**Poisson's ratio, formation energy and elastic constant C12 across crystals of space group F-43m**

Below are Poisson's ratio, formation energy and elastic constant C12 of 10 crystals of space group F-43m. The values come from PBEsol calculations run in the unnamed plane-wave code.

| crystal | Poisson's ratio | formation energy (eV/atom) | C12 (GPa) |
|---|---|---|---|
| HfTiAl4 | 0.1813 | -0.385 | 51.5 |
| SiPb6O8 | 0.2523 | -1.465 | 25.9 |
| TiMnRhGe | 0.2945 | -0.625 | 152.4 |
| TaW2Mo | 0.3049 | -0.114 | 182.3 |
| NbMnInCo | 0.3055 | 0.003 | 150.6 |
| TiCu4Ir | 0.3374 | -0.169 | 144.6 |
| CrCoRuSi | 0.3624 | -0.326 | 237.6 |
| AlNiCu2 | 0.3880 | -0.278 | 167.5 |
| TaAlWMo | 0.4165 | 0.080 | 220.9 |
| TiAgRhRu | 0.4201 | -0.069 | 205.8 |

Crystals with a higher elastic constant C12 mostly have a higher Poisson's ratio as well. An exception: TiMnRhGe has a higher elastic constant C12 than TiCu4Ir (152.4 GPa, 144.6 GPa), while its Poisson's ratio of 0.2945 is lower than the 0.3374 of TiCu4Ir. The highest Poisson's ratio in the table belongs to TiAgRhRu (0.4201), the lowest to HfTiAl4 (0.1813).